The band gap, volume per atom and density of 10 crystals that contain gallium were obtained from SCAN calculations performed with VASP 6.6.1 and are collected in the table.

```
crystal             band gap (eV)  volume per atom (Å³)  density (g/cm³)
GaSb (zinc blende)           0.00                  28.8              5.5
GaIn5As5N (Cm)               0.00                  24.8              5.8
Al3GaP4 (Pm)                 1.92                  20.4              2.8
MgSc2Ga2 (P4/mbm)            0.00                  19.7              4.3
Li2GaPb (P4/mmm)             0.00                  18.5              6.5
KGaF4 (I-4m2)                6.09                  15.3              3.3
Ga2InN3 (Cm)                 1.08                  12.7              6.5
GaAlN2 (P3m1)                3.33                  10.9              4.8
Ga2O3 (R3m)                  2.56                  10.2              6.1
GaAlN2 (R-3m)                2.98                   8.8              5.9
```

The volume per atom and the band gap are found to change in opposite directions in most cases. A departure from this tendency is seen for KGaF4 and Ga2O3. Although the volume per atom of KGaF4 (15.3 Å³) is larger than that of Ga2O3 (10.2 Å³), its band gap is larger, at 6.09 eV against 2.56 eV.